Comparing distance to the site's neighbours, substitution energy and change in volume per atom among bismuth-doped crystals

We begin with a table of 11 bismuth-doped crystals. It shows the distance to the site's neighbours, substitution energy and change in volume per atom of each crystal, calculated in VASP with PBEsol.

| crystal | crystal structure | defect | mean distance to neighbours (Å) | substitution energy (eV) | change in volume (%) |
|---|---|---|---|---|---|
| MoN | WC type | Bi-doped, cell of 36 atoms | 2.40 | 4.99 | 3.663 |
| HgS | P6_3mc | Bi-doped, +0.75% biaxial strain in the (0001) plane, cell of 32 atoms | 2.78 | 1.61 | 2.089 |
| Cd2Hg4Te3S3 | P3m1 | Bi-doped, cell of 36 atoms | 2.81 | 1.86 | 2.004 |
| ZnHgTeSe | R3m | Bi-doped, cell of 28 atoms | 2.75 | 1.13 | -0.279 |
| Zn3Cd2Te2Se3 | R3m | Bi-doped, cell of 30 atoms | 2.66 | 2.20 | 1.710 |
| CdTe | zinc blende | Bi-doped, cell of 32 atoms | 2.81 | 1.81 | 0.281 |
| MgGa2GeN4 | Pmm2 | Bi-doped, +2% biaxial strain in the (001) plane, cell of 32 atoms | 2.20 | 3.53 | 2.836 |
| Cu2HgBr4 | I-42m | Bi-doped, cell of 35 atoms | 2.80 | 0.76 | 1.914 |
| SrTiO3 | P4/mmm | Bi-doped, −0.75% biaxial strain in the (001) plane, cell of 40 atoms | 2.07 | 9.34 | 2.026 |
| Zn2BeCd3S6 | P3m1 | Bi-doped, cell of 36 atoms | 2.71 | 2.43 | 1.430 |
| SiGeO4 | C222_1 | Bi-doped, cell of 24 atoms | 2.11 | 3.44 | 7.516 |

Among these crystals, the substitution energy is highest for Bi-doped SrTiO3 and lowest for Bi-doped Cu2HgBr4, with values of 9.34 eV and 0.76 eV respectively. In most cases, a crystal whose substitution energy is higher has a distance to the site's neighbours that is smaller. The tendency does not hold for every pair. Compare Bi-doped Cd2Hg4Te3S3 and Bi-doped ZnHgTeSe: Bi-doped Cd2Hg4Te3S3 has the higher substitution energy (1.86 eV against 1.13 eV), while its distance to the site's neighbours is larger (2.81 Å against 2.75 Å).

We treat only neutral defects, and we compute their energies for atoms exchanged with the pure elements.